Calculations with GPAW at the PBEsol level supply the electron affinity, minimum direct gap and ionisation energy of the 11 films with (101) faces assembled in the table.

| crystal | crystal structure | film | electron affinity (eV) | minimum direct gap (eV) | ionisation energy (eV) |
|---|---|---|---|---|---|
| SrCaF4(101) | P4/mmm | 6.5 Å | 1.33 | 6.39 | 7.715 |
| BaSrCl4(101) | P4/mmm | 8.2 Å | 1.88 | 5.19 | 7.067 |
| Sc2BiSeBrO3(101) | – | 7 Å, Se at the surface | 3.67 | 2.91 | 6.245 |
| TeO2(101) | P4_32_12 | 8.1 Å | 3.78 | 2.28 | 6.061 |
| Sc2BiBrO4(101) | – | 7 Å, O at the surface | 2.68 | 2.93 | 5.485 |
| PtS(101) | P4_2/mmc | 9.0 Å | 5.12 | 0.63 | 5.432 |
| Pt3S2O(101) | – | 9 Å, O at the surface | 5.03 | 0.28 | 5.302 |
| NaGaTe2(101) | I4/mcm | 13.0 Å | 4.13 | 0.92 | 4.956 |
| SiGe2(101) | I4_1/amd | 3.9 Å, H-capped | 3.03 | 2.08 | 4.929 |
| InTlTe2(101) | I4/mcm | 10.8 Å | 4.14 | 0.90 | 4.674 |
| RbInTe2(101) | – | 8 Å, Rb at the surface | 3.27 | 1.50 | 4.622 |

Of the crystals in the table, SrCaF4(101) has the highest ionisation energy, at 7.715 eV, while RbInTe2(101) has the lowest, at 4.622 eV. In most of these crystals a higher ionisation energy is matched by a larger minimum direct gap, although this holds as a tendency rather than a rule. A counterexample is provided by Pt3S2O(101), whose ionisation energy is higher than that of RbInTe2(101) (5.302 eV against 4.622 eV) while its minimum direct gap is smaller (0.28 eV against 1.50 eV). The 4 crystals that contain tellurium have a mean ionisation energy of 5.078 eV, compared with 6.025 eV for the remainder.